Electron affinity and minimum direct gap across films with (10-10) faces, as calculated

For 12 films with (10-10) faces, the electron affinity and minimum direct gap were calculated with LDA in CP2K 2026.2, and the table gathers the results.

\begin{tabular}{lrrrr}
\hline
crystal & crystal structure & film & electron affinity (eV) & minimum direct gap (eV) \\
\hline
Cs2ZrF6(10-10) & P-3m1 & 16.1 Å & 0.677 & 6.8 \\
AlN(10-10) & wurtzite & 10.8 Å & 2.978 & 3.0 \\
SiC(10-10) & wurtzite & 16.1 Å, H-capped & 2.439 & 2.9 \\
ZnS(10-10) & wurtzite & 13.1 Å & 3.739 & 2.2 \\
Si5SnC6(10-10) & P31m & 9.5 Å & 4.165 & 2.1 \\
Ge(10-10) & P6\_3/mmc & 3.5 Å, H-capped & 2.941 & 1.5 \\
MgTe(10-10) & NiAs type & 14.5 Å & 5.071 & 1.2 \\
Cd3Se2S(10-10) & – & 11 Å, S at the surface & 4.837 & 1.2 \\
CdSe(10-10) & – & 11 Å, Se at the surface & 4.701 & 1.1 \\
CdS(10-10) & NiAs type & 6.6 Å & 5.012 & 0.8 \\
Cd3TeSe2(10-10) & – & 11 Å, Te at the surface & 4.500 & 0.7 \\
InN(10-10) & wurtzite & 9.2 Å & 5.123 & 0.3 \\
\hline
\end{tabular}

Of all the crystals listed, InN(10-10) has the largest electron affinity (5.123 eV) and Cs2ZrF6(10-10) the smallest electron affinity (0.677 eV). Where the electron affinity is larger, the minimum direct gap is usually smaller.

MgTe(10-10) and Cd3TeSe2(10-10) do not fit the pattern. The electron affinity of MgTe(10-10), 5.071 eV, is larger than that of Cd3TeSe2(10-10), 4.500 eV, but its minimum direct gap is larger: 1.2 eV versus 0.7 eV. ZnS(10-10) and Ge(10-10) also go against the trend: ZnS(10-10) has the larger electron affinity, 3.739 eV against 2.941 eV, yet its minimum direct gap is larger than that of Ge(10-10), 2.2 eV against 1.5 eV. The 4 crystals that contain cadmium have a mean electron affinity of 4.762 eV, against 3.392 eV for the rest.